# Table of Poisson's ratio, elastic constant C13 and entropy at 298 K for crystals that contain hydrogen

For 13 crystals that contain hydrogen, the Poisson's ratio, elastic constant C13 and entropy at 298 K were computed with PBEsol, using Quantum ESPRESSO 7.5. The results are given in the table.

```
crystal	structure	Poisson's ratio	C13 (GPa)	entropy at 298 K (J/(K·mol of atoms))
HfH2	I4/mmm	0.3832	125	13.6
ZrTi3H8	I4/mmm	0.4147	122	9.6
Zr3TiH8	I4/mmm	0.4015	117	10.8
MgH2	rutile	0.2393	31	10.9
SrHCl	P4/nmm	0.2504	31	25.7
LiHF2	R-3m	0.3259	30	16.8
CaAlSiH	P3m1	0.2069	28	20.8
BaAlSiH	P3m1	0.1932	28	24.0
NaHF2	R-3m	0.3551	27	22.1
BaAlGeH	P3m1	0.1891	26	27.2
SrAlSiH	P3m1	0.1855	25	22.3
CaGaGeH	P3m1	0.1948	23	26.8
KHF2	I4/mcm	0.2800	15	25.6
```

Crystals with a higher elastic constant C13 mostly have a lower entropy at 298 K, though this is a tendency and not a strict rule. The trend does not hold for SrHCl and NaHF2. The elastic constant C13 is 31 GPa for SrHCl and 27 GPa for NaHF2, while the entropy at 298 K is 25.7 J/(K·mol of atoms) and 22.1 J/(K·mol of atoms) respectively, so the entropy at 298 K of SrHCl is higher.

Down the group, the elastic constant C13 shows no steady trend: CaAlSiH 28 GPa, SrAlSiH 25 GPa, BaAlSiH 28 GPa. Looking at the elastic constant C13 column, the largest value is 125 GPa for HfH2 and the smallest is 15 GPa for KHF2.